Volume per atom and minimum direct gap of crystals that contain germanium: calculated values

Using VASP at the r2SCAN level, the volume per atom and minimum direct gap were worked out for 13 crystals that contain germanium, as the table shows. The average atomic mass came from the formula alone, not from the calculations.

<table>
<tr><th>crystal</th><th>volume per atom (Å³)</th><th>mean atomic mass (u)</th><th>minimum direct gap (eV)</th></tr>
<tr><td>Hf2SiGeO8 (C2/m)</td><td>10.5</td><td>49</td><td>2.25</td></tr>
<tr><td>GeC (R3m)</td><td>11.9</td><td>42</td><td>3.56</td></tr>
<tr><td>ZrGeO4 (I-4m2)</td><td>12.4</td><td>38</td><td>4.02</td></tr>
<tr><td>BaGe6N8 (Imm2)</td><td>13.9</td><td>46</td><td>3.73</td></tr>
<tr><td>Ti3GeO8 (Pm)</td><td>15.4</td><td>29</td><td>3.63</td></tr>
<tr><td>SiGe6O8 (F-43m)</td><td>16.0</td><td>39</td><td>2.95</td></tr>
<tr><td>Si3GeO8 (P-4m2)</td><td>17.8</td><td>24</td><td>5.54</td></tr>
<tr><td>ZrHf2GeO8 (Pm)</td><td>19.2</td><td>54</td><td>4.62</td></tr>
<tr><td>SiGe (Pmna)</td><td>21.4</td><td>50</td><td>0.79</td></tr>
<tr><td>Si7Ge9 (Cm)</td><td>21.5</td><td>53</td><td>0.71</td></tr>
<tr><td>Cd2Ag4GeSnS8 (Pm)</td><td>23.8</td><td>69</td><td>0.89</td></tr>
<tr><td>ZrGe5Pb4 (I-4)</td><td>31.4</td><td>128</td><td>0.36</td></tr>
<tr><td>GeBi2Te2S2 (Cm)</td><td>31.7</td><td>116</td><td>0.45</td></tr>
</table>

No crystal in the table exceeded the volume per atom of GeBi2Te2S2, which came to 31.7 Å³, and none fell below the 10.5 Å³ of Hf2SiGeO8. Crystals with a larger volume per atom mostly had a higher mean atomic mass as well.

A counterexample came from Si3GeO8 and Hf2SiGeO8: with 17.8 Å³ the volume per atom of Si3GeO8 was larger than the 10.5 Å³ of Hf2SiGeO8, but its mean atomic mass of 24 u was lower than 49 u. Ti3GeO8 and GeC likewise went against the trend. With 15.4 Å³, Ti3GeO8 had a larger volume per atom than GeC with 11.9 Å³, while the mean atomic mass of Ti3GeO8, 29 u, was lower than that of GeC, 42 u. The mean volume per atom was 15.2 Å³ for the 6 crystals that contain oxygen and 22.2 Å³ for the remainder.